The table below lists the change in volume per atom and distance to the site's neighbours of 8 point defects in crystals that contain tantalum, calculated with SevenNet-l3i5+D3(BJ) in SevenNet 0.13.0.

```
crystal	crystal structure	defect	change in volume (%)	mean distance to neighbours (Å)
YTaO4	P2/c	6.25% N	0.44	1.8780
Lu2TaNbO8	P2	N-doped, cell of 24 atoms	0.49	1.9708
TaNbO5	Amm2	W-doped, +2.4% biaxial strain in the (001) plane, cell of 28 atoms	0.02	2.0060
LaYTa2O8	P2	Nb-doped, cell of 24 atoms	-0.01	2.0555
Ta3N5	Cmcm	Re-doped, cell of 48 atoms	-0.53	2.0694
K2TaNbO6	P4/mmm	Zr-doped, cell of 40 atoms	1.89	2.0982
Li2TaNbO6	R3	Zr-doped, cell of 40 atoms	1.31	2.1022
ScTaSiGeO8	I-4m2	Nb-doped, cell of 48 atoms	0.16	2.1467
```

Of the crystals in the table, Zr-doped K2TaNbO6 has the largest change in volume per atom, at 1.89 %, and Re-doped Ta3N5 has the smallest, at -0.53 %. The distance to the site's neighbours and the change in volume per atom show no clear relation in this table. Separating out the 4 crystals that contain niobium gives a mean change in volume per atom of 0.93 % for that group and 0.01 % for the remainder.